**Ionisation energy, band gap and electron affinity for films that contain nitrogen**

For 6 films that contain nitrogen, I calculated the ionisation energy, band gap and electron affinity with PBEsol+D3, using SIESTA 5.4.2. The values are collected below. Before these calculations, the structures were relaxed with a different method, PBE.

```
crystal	crystal structure	film	ionisation energy (eV)	band gap (eV)	electron affinity (eV)
Sn3N4(0001)	P6_3/m	6.9 Å	5.685	0.2	5.50
InN(11-20)	wurtzite	9.0 Å	5.328	0.4	4.89
InAlN2(11-20)	R3m	6.7 Å	5.251	1.0	4.26
Si3N4(0001)	P6_3/m	7.3 Å	5.728	1.7	4.02
AlGa5N6(10-10)	P31m	14.4 Å	5.880	2.0	3.89
AlN(110)	zinc blende	6.2 Å	5.795	2.5	3.33
```

The ranking by band gap is the ranking by electron affinity turned around, for every crystal listed. The 3 crystals that contain aluminium have a mean band gap of 1.8 eV, against 0.8 eV for the others. Of the crystals listed, AlN(110) has the largest band gap, at 2.5 eV, while Sn3N4(0001) has the smallest, at 0.2 eV.